### Crystals of space group Cm: minimum optical phonon frequency and volume per atom

The table lists minimum optical phonon frequency and volume per atom for 11 crystals of space group Cm, calculated with PET-OMat-S+D3(BJ) in UPET 0.3.1.

| crystal | min. optical phonon at Γ (cm⁻¹) | volume per atom (Å³) |
|---|---|---|
| Mo3TeSeS4 | 105.11 | 19.02 |
| Al5As4P | 79.35 | 22.23 |
| Ga5As4P | 60.40 | 22.36 |
| BeCd5SeS5 | 37.01 | 23.52 |
| ZrHfSe3S | 63.88 | 23.74 |
| Sn3Se2S4 | 57.20 | 23.82 |
| In5As4P | 45.61 | 27.95 |
| Bi2As2Te3Se3 | 24.69 | 28.26 |
| In2Bi2Te3Se3 | -51.01 | 29.75 |
| In3SbAs2 | 28.49 | 30.67 |
| InBi2SbTe6 | 33.93 | 32.35 |

As a rule, the volume per atom is smaller in crystals whose minimum optical phonon frequency is higher. Sn3Se2S4 and BeCd5SeS5 go against this tendency. Sn3Se2S4 has the higher minimum optical phonon frequency (57.20 cm⁻¹ against 37.01 cm⁻¹), yet its volume per atom is larger: 23.82 Å³ against 23.52 Å³. Down the group, minimum optical phonon frequency falls at each step: Al5As4P 79.35 cm⁻¹, Ga5As4P 60.40 cm⁻¹, In5As4P 45.61 cm⁻¹. Of all entries, Mo3TeSeS4 shows the highest minimum optical phonon frequency (105.11 cm⁻¹) and In2Bi2Te3Se3 the lowest (-51.01 cm⁻¹). The 3 crystals that contain bismuth have a mean minimum optical phonon frequency of 2.54 cm⁻¹. The others average 59.63 cm⁻¹.

Phonon table: any negative frequency listed is an imaginary one and shows that this form of the structure is not stable.